Calculated lattice parameter c, transverse speed of sound and elastic constant C33 for crystals of space group P31m

Below are lattice parameter c, transverse speed of sound and elastic constant C33 of 13 crystals of space group P31m. None of the values is measured. They were computed in the unnamed plane-wave code with r2SCAN.

```
crystal,c (Å),transverse speed of sound (km/s),C33 (GPa)
Cd5HgSeS5,6.832,1.74,91.3
GaIn5As6,6.998,2.36,121.5
In6AsN5,5.930,2.69,206.4
GaIn5P6,6.758,2.81,144.5
Al3Ga2InAs6,6.662,3.01,153.4
AlGa2In3P6,6.621,3.16,166.1
Sc6AsN5,5.411,3.34,126.2
Al5GaAs6,6.590,3.34,161.4
Al3Ga2InP6,6.422,3.80,181.2
Al5InP6,6.432,4.08,178.6
Si2SnC,6.110,4.17,243.5
Al3Ga2InN6,5.188,4.63,375.7
Al5GaN6,5.019,5.85,394.9
```

For transverse speed of sound, Al5GaN6 leads with 5.85 km/s. Cd5HgSeS5 comes last with 1.74 km/s. Sorting by transverse speed of sound roughly sorts by elastic constant C33 too. The crystals with a higher transverse speed of sound mostly show a higher elastic constant C33. Sc6AsN5 and In6AsN5 form an exception. Sc6AsN5 has a higher transverse speed of sound (3.34 km/s against 2.69 km/s). Its elastic constant C33 is lower all the same (126.2 GPa against 206.4 GPa). Take Al3Ga2InN6 4.63 km/s, Al3Ga2InP6 3.80 km/s, Al3Ga2InAs6 3.01 km/s. Only one element differs, each a row further down the same group. The transverse speed of sound drops at every step. Mean transverse speed of sound: 3.98 km/s for the 7 crystals that contain aluminium, 2.85 km/s for all others.